The following 6 crystals of space group R3m were calculated with PBEsol, using VASP. For each crystal the table shows the bulk modulus, volume per atom, elastic constant C11 and elastic constant C33.

```
crystal     bulk modulus (GPa)  volume per atom (Å³)  C11 (GPa)  C33 (GPa)
VAlC2                      173                 11.66     284.71        279
MgSnN2                     122                 14.07     225.30        230
Sc2Ni2SnTe                 107                 18.48     194.37        192
AlInAs2                     63                 25.45     111.67        121
Hg5Te2Se3                   47                 31.22      69.64         76
AgNO3                       43                 12.01      83.72         46
```

Crystals with a higher elastic constant C11 mostly have a smaller volume per atom, though this is a tendency and not a strict rule. Sc2Ni2SnTe and AgNO3 go against this trend. Sc2Ni2SnTe has the higher elastic constant C11 of the two (194.37 GPa against 83.72 GPa), yet its volume per atom (18.48 Å³) is larger than that of AgNO3 (12.01 Å³). Of all the crystals listed, Hg5Te2Se3 has the largest volume per atom, at 31.22 Å³. The smallest value belongs to VAlC2, at 11.66 Å³.